Listed: maximum atomic spin moment and gap between filled and empty levels of 12 point defects in crystals that contain lanthanum, computed with r2SCAN in GPAW 26.7.0.

| crystal | crystal structure | defect | max. spin moment of an atom (μB) | gap between filled and empty levels (eV) |
|---|---|---|---|---|
| Ba2LaRuO6 | R-3 | Cl-doped, cell of 30 atoms | 2.0 | 0.000 |
| LaFe2BiO6 | R3 | Pb-doped, cell of 30 atoms | 4.0 | 0.454 |
| Ba2LaNbO6 | C2/m | 25% Sn | 0.1 | 0.000 |
| LaYO3 | P2/m | La vacancy, cell of 29 atoms | 0.3 | 0.796 |
| LaB3O6 | C2/c | Hf-doped, cell of 40 atoms | 0.7 | 0.699 |
| LaNbO4 | I4_1/a | Nb interstitial, cell of 25 atoms | 0.4 | 0.564 |
| La2O3 | P-3m1 | La vacancy, cell of 29 atoms | 0.3 | 0.000 |
| LaTiNO2 | I2_12_12_1 | 25% Cl | 0.4 | 0.000 |
| NaLaW2O8 | I-4 | W vacancy (site 1 of 2), cell of 23 atoms | 0.3 | 0.777 |
| LaTaO4 | P2_1/c | W-doped, cell of 24 atoms | 0.6 | 0.102 |
| La2TaNbO8 | P2 | Ta interstitial, cell of 25 atoms | 0.4 | 0.236 |
| LaYP2O8 | I-4m2 | P vacancy (site 1 of 2), cell of 35 atoms | 0.3 | 1.050 |

No clear relation between the maximum atomic spin moment and the gap between filled and empty levels is seen in this table.